Let's look at 16 crystals that contain lead. We use GPAW with PBE+D3(BJ) to calculate their mean nearest-neighbour distances, and the table sums them up. We don't compute the mean atomic mass. It follows directly from the chemical formula.

\begin{tabular}{lrrr}
\hline
crystal & structure & mean atomic mass (u) & mean nearest-neighbour distance (Å) \\
\hline
CsPbF3 & cubic perovskite & 79.42 & 2.6318 \\
Zn3Pb2P2O2 & I4/mmm & 78.28 & 2.3606 \\
ZnPbTe2 & P-6m2 & 131.94 & 2.7816 \\
GePbAs2 & Cm & 107.42 & 2.5987 \\
CdPbO2 & P4mm & 87.90 & 2.2549 \\
SiPbCS & R3m & 69.84 & 2.0328 \\
Al2SnPbO6 & P-3m1 & 47.59 & 1.9451 \\
GePbAs2 & R3m & 107.42 & 2.5276 \\
Al2GePbI2 & P3m1 & 97.93 & 2.8289 \\
ZnPbTeSe & R3m & 119.79 & 2.6952 \\
PbI2 & P6\_3mc & 153.67 & 3.2381 \\
HgPbI4 & P3m1 & 152.56 & 3.1398 \\
Pb2CO2 & I-4m2 & 91.68 & 2.1588 \\
PtPb2 & I4/mmm & 203.16 & 2.9555 \\
Mg2Pb & antifluorite & 85.27 & 2.9362 \\
Ca3PbO & Pm-3m & 68.69 & 2.6021 \\
\hline
\end{tabular}

PbI2 has the largest mean nearest-neighbour distance in the table, 3.2381 Å, and Al2SnPbO6 has the smallest, 1.9451 Å. The table shows a clear tendency. Crystals whose mean atomic mass is higher mostly have a mean nearest-neighbour distance that is larger too.

Pb2CO2 breaks this: its mean atomic mass is 91.68 u against 68.69 u for Ca3PbO, so it has the higher mean atomic mass, yet its mean nearest-neighbour distance of 2.1588 Å is smaller than the 2.6021 Å of Ca3PbO. The same thing happens with GePbAs2 (Cm) and Mg2Pb. Going from Mg2Pb to GePbAs2 (Cm), the mean atomic mass rises from 85.27 u to 107.42 u, and still the mean nearest-neighbour distance of GePbAs2 (Cm), at 2.5987 Å, is smaller than the 2.9362 Å of Mg2Pb. For SiPbCS we find a mean atomic mass of 69.84 u and a mean nearest-neighbour distance of 2.0328 Å. For Ca3PbO the mean atomic mass is about the same, 68.69 u, but the mean nearest-neighbour distance is clearly different, 2.6021 Å.